**Crystals of the CsCl type that contain vanadium: calculated lattice parameter a and Drude plasma energy**

We used the unnamed code with r2SCAN to calculate the lattice parameter a and Drude plasma energy of 6 crystals of the CsCl type that contain vanadium, and the table summarizes what came out. The column of mean atomic masses is derived from the formulas, not from the calculations.

\begin{tabular}{lrrr}
\hline
crystal & a (Å) & Drude plasma energy (eV) & mean atomic mass (u) \\
\hline
VRe & 3.0209 & 5.4 & 118.6 \\
VW & 3.0665 & 7.8 & 117.4 \\
TaV & 3.1551 & 8.2 & 115.9 \\
VRu & 2.9858 & 6.1 & 76.0 \\
VMo & 3.0570 & 7.9 & 73.4 \\
NbV & 3.1555 & 8.3 & 71.9 \\
\hline
\end{tabular}

The Drude plasma energy and the lattice parameter a broadly rise together: a higher Drude plasma energy usually comes with a larger lattice parameter a. A counterexample is VRu, whose Drude plasma energy (6.1 eV) is higher than that of VRe (5.4 eV) but whose lattice parameter a (2.9858 Å) is smaller than the value for VRe (3.0209 Å). Of all the crystals listed, NbV has the highest Drude plasma energy (8.3 eV) and VRe the lowest (5.4 eV).